Table of crystals of space group P2 with band gap and formation energy

Below are 8 crystals of space group P2. The columns give their band gap and formation energy. These values come from PBEsol calculations in ABINIT 10.8.3. The mean atomic mass does not come from the calculations. The formula fixes it.

| crystal | mean atomic mass (u) | band gap (eV) | formation energy (eV/atom) |
|---|---|---|---|
| YScTa2O8 | 52 | 4.2 | -3.304 |
| HfSn3O8 | 55 | 2.2 | -2.154 |
| SnSiO4 | 35 | 2.7 | -2.062 |
| LuTa2AlO8 | 58 | 3.6 | -3.119 |
| Sc6AlInN8 | 33 | 0.7 | -1.676 |
| WMoSi4 | 65 | 0.0 | -0.476 |
| ZrHfTiSnO8 | 47 | 3.2 | -2.939 |
| AlGaHgS4 | 61 | 1.8 | -0.716 |

Crystals with a larger band gap mostly have a lower formation energy. This is a tendency, not a strict rule. An exception: SnSiO4 has a band gap of 2.7 eV, above the 2.2 eV of HfSn3O8. Its formation energy, -2.062 eV/atom, is higher than the -2.154 eV/atom of HfSn3O8. The band gap ranges from 0.0 eV to 4.2 eV. The low end is WMoSi4. The high end is YScTa2O8. The 5 crystals that contain oxygen have a mean band gap of 3.2 eV. The remaining crystals average 0.8 eV.